# Table of band gap and effective hole mass: crystals that contain beryllium

The table below lists the band gap and effective hole mass of 10 crystals that contain beryllium, as calculated with PBE in FLEUR. The crystal structures had been relaxed beforehand with another method, PBEsol.

```
crystal     structure  band gap (eV)  hole mass (mₑ)
CaBe2P2         P-3m1            0.7           0.269
KBeSb        P6_3/mmc            0.8           0.283
BeHgS2            R3m            0.9           0.361
ZnBeTeSe         P3m1            1.4           0.333
Be2TeSe         P-4m2            1.8           0.308
BeTe      zinc blende            2.0           0.280
BeSe      zinc blende            2.6           0.359
ZnBeS2           P3m1            3.1           0.565
ZnBeS2          P-4m2            3.1           0.447
BeCdF4           Cmmm            3.9           1.447
```

The largest band gap in the table belongs to BeCdF4, at 3.9 eV, and the smallest to CaBe2P2, at 0.7 eV. On the whole, the effective hole mass is larger where the band gap is larger, though the tendency is not without exceptions. The tendency has exceptions. One is BeTe, which has a larger band gap than BeHgS2 (2.0 eV against 0.9 eV) but an effective hole mass of 0.280 mₑ, smaller than the 0.361 mₑ of BeHgS2.